Calculations with PBEsol in GPAW give the volume per atom, density and density of states near the Fermi level of 17 crystals that contain nickel. The table collects the results. One column differs in kind. The mean atomic mass follows from the formula and is not a calculated result.

```
crystal     structure  volume per atom (Å³)  density (g/cm³)  DOS within 0.2 eV of the Fermi level (states/eV per atom)  mean atomic mass (u)
MnFe6Ni        P4/mmm                  11.0             8.43                                                       1.32                  56.1
CoNi3Sn4         P2/m                  16.6             8.85                                                       0.56                  88.7
V2CoNiSi2       P-4m2                  13.1             5.82                                                       1.08                  45.9
CrNiP           P-62m                  11.3             6.93                                                       0.97                  47.2
Y2NiO4         I4/mmm                  11.9             6.01                                                       0.34                  42.9
MnInNiIr        F-43m                  14.4            12.16                                                       0.64                 105.2
MnFeNiPt         P2/m                  12.2            12.41                                                       1.35                  91.1
Ni4CuAuSn2       Amm2                  13.6            11.15                                                       0.59                  91.6
NiPdPb         P4/nmm                  16.8            12.24                                                       0.56                 124.1
Ni3CuSn2Bi         Cm                  16.8             9.69                                                       0.51                  98.0
AlNi3C          Pm-3m                  10.4             6.86                                                       0.41                  43.0
Co2NiRuGe4         Pm                  13.3             8.86                                                       0.47                  71.0
CoNiPt2Si2        R3m                  14.1            11.04                                                       0.67                  94.0
CrNiTe2         P-3m1                  18.8             8.08                                                       0.64                  91.5
ScHfNi4         F-43m                  13.2             9.58                                                       0.67                  76.4
Co2Ni2GePb       P3m1                  13.0            11.00                                                       0.93                  85.8
ZnNiAuRh        F-43m                  13.6            12.97                                                       1.06                 106.0
```

The density spans a range from 5.82 g/cm³ for V2CoNiSi2 to 12.97 g/cm³ for ZnNiAuRh. The density and the mean atomic mass tend to rise together. Where the density is higher, the mean atomic mass is mostly higher too. Compare MnFeNiPt and Ni3CuSn2Bi. The density of MnFeNiPt is higher, at 12.41 g/cm³ against 9.69 g/cm³. Yet its mean atomic mass is lower: 91.1 u against 98.0 u. The atoms of Ni3CuSn2Bi are heavier than those of MnFeNiPt. Even so, Ni3CuSn2Bi is less dense. Each atom takes up more room, with 16.8 Å³ against 12.2 Å³. This fully accounts for the difference. The crystals MnFeNiPt and NiPdPb have almost equal density (12.41 g/cm³ and 12.24 g/cm³). Yet their mean atomic mass is clearly different (91.1 u and 124.1 u).